For 7 crystals of space group Cmcm, I give the formation energy, volume per atom and bulk modulus below. These are calculated values, obtained with SevenNet-0 as implemented in SevenNet.

| crystal | formation energy (eV/atom) | volume per atom (Å³) | bulk modulus (GPa) |
|---|---|---|---|
| CdAl2O4 | −2.3864 | 9.8 | 182 |
| LaY2NbO7 | −3.3309 | 14.0 | 127 |
| Hf3Pt2Si3 | −1.0047 | 16.9 | 163 |
| LiTaO3 | −2.6021 | 14.6 | 65 |
| Al2SnO5 | −2.4681 | 11.3 | 159 |
| Cr2WB3 | −0.5640 | 9.2 | 315 |
| TiMoB3 | −0.7457 | 9.5 | 273 |

Of all entries, Cr2WB3 shows the highest bulk modulus, 315 GPa. At the other end is LiTaO3, with 65 GPa. Crystals with a higher bulk modulus mostly have a higher formation energy as well, though not in every case.

CdAl2O4 and Hf3Pt2Si3 do not fit the tendency. With 182 GPa against 163 GPa, CdAl2O4 has the higher bulk modulus, while its formation energy of −2.3864 eV/atom is lower than the −1.0047 eV/atom of Hf3Pt2Si3. Mean bulk modulus: 133 GPa for the 4 crystals that contain oxygen, 250 GPa for all others.